For 11 point defects in crystals that contain tantalum, the table gives the maximum atomic spin moment and density of states near the Fermi level as obtained from PBE calculations carried out with Quantum ESPRESSO.

| crystal | crystal structure | defect | max. spin moment of an atom (μB) | DOS within 0.4 eV of the Fermi level (states/eV per atom) |
|---|---|---|---|---|
| TaNbVN3 | P3m1 | 16.7% O | 0.458 | 0.275 |
| TaN | P6_3/mmc | Mn-doped, cell of 32 atoms | 2.553 | 0.286 |
| Ti3TaSi8 | C222 | Mn-doped, cell of 24 atoms | 1.062 | 0.366 |
| Ta2NbVO8 | Cmm2 | Nb-on-Ta antisite (site 1 of 2), cell of 24 atoms | 1.747 | 0.437 |
| TaCrMoC3 | P3m1 | 25% V, +1% biaxial strain in the (0001) plane | 1.568 | 0.516 |
| TaCoSb | half-Heusler | Co-on-Ta antisite, cell of 24 atoms | 1.271 | 0.801 |
| TaCo6W | P-6m2 | 5.56% Ni | 0.512 | 0.854 |
| TaCo6Mo | P4/mmm | Re-doped, cell of 32 atoms | 0.326 | 0.894 |
| TiTaNi4 | F-43m | Hf-doped, cell of 24 atoms | 0.253 | 1.228 |
| TaNbCo4 | F-43m | Ta-on-Co antisite, cell of 24 atoms | 0.056 | 1.391 |
| TaCo2 | cubic Laves | Pt-doped, cell of 24 atoms | 0.407 | 1.413 |

The maximum atomic spin moment ranges from 0.056 μB for the Ta-on-Co antisite in TaNbCo4 to 2.553 μB for Mn-doped TaN. Crystals with a larger maximum atomic spin moment tend to have a lower density of states near the Fermi level, although the trend is not without exceptions. TaCrMoC3 with 25% V and TaNbVN3 with 16.7% O go against this trend. TaCrMoC3 with 25% V has the larger maximum atomic spin moment of the two (1.568 μB against 0.458 μB), yet its density of states near the Fermi level, 0.516 states/eV per atom, is higher than that of TaNbVN3 with 16.7% O, 0.275 states/eV per atom. One more exception involves Pt-doped TaCo2 and Hf-doped TiTaNi4. If we compare the two, the maximum atomic spin moment of Pt-doped TaCo2 is larger, 0.407 μB against 0.253 μB. Its density of states near the Fermi level, however, is higher: 1.413 states/eV per atom for Pt-doped TaCo2 and 1.228 states/eV per atom for Hf-doped TiTaNi4. Among the entries, 5 crystals contain cobalt. Their maximum atomic spin moment averages 0.514 μB, while the others average 1.274 μB.